Effective hole mass and band gap in a set of crystals of two elements

Calculations with r2SCAN, performed in VASP, provide the effective hole mass and band gap of the 6 crystals of two elements tabulated below. No calculation is involved in the mean atomic mass, which is fixed by the chemical formula.

| crystal | hole mass (mₑ) | band gap (eV) | mean atomic mass (u) |
|---|---|---|---|
| Si5Sn (Imm2) | 0.2 | 0.504 | 43.19 |
| GeTe2 (P4_12_12) | 0.4 | 0.616 | 109.28 |
| Ga2Se3 (Cc) | 0.4 | 1.598 | 75.27 |
| Na2Se (antifluorite) | 0.9 | 2.689 | 41.65 |
| CaTe2 (Pa-3) | 1.0 | 2.050 | 98.43 |
| Sb2O3 (Fdd2) | 1.1 | 3.492 | 58.30 |

Ordering the crystals by effective hole mass shows that the band gap mostly follows. Those with a larger effective hole mass usually have a larger band gap. A counterexample is provided by CaTe2 and Na2Se. The former has the larger effective hole mass, 1.0 mₑ as opposed to 0.9 mₑ, but the smaller band gap, 2.050 eV as opposed to 2.689 eV. Of all crystals listed, Sb2O3 shows the largest band gap (3.492 eV). At the other end of the range stands Si5Sn, with 0.504 eV.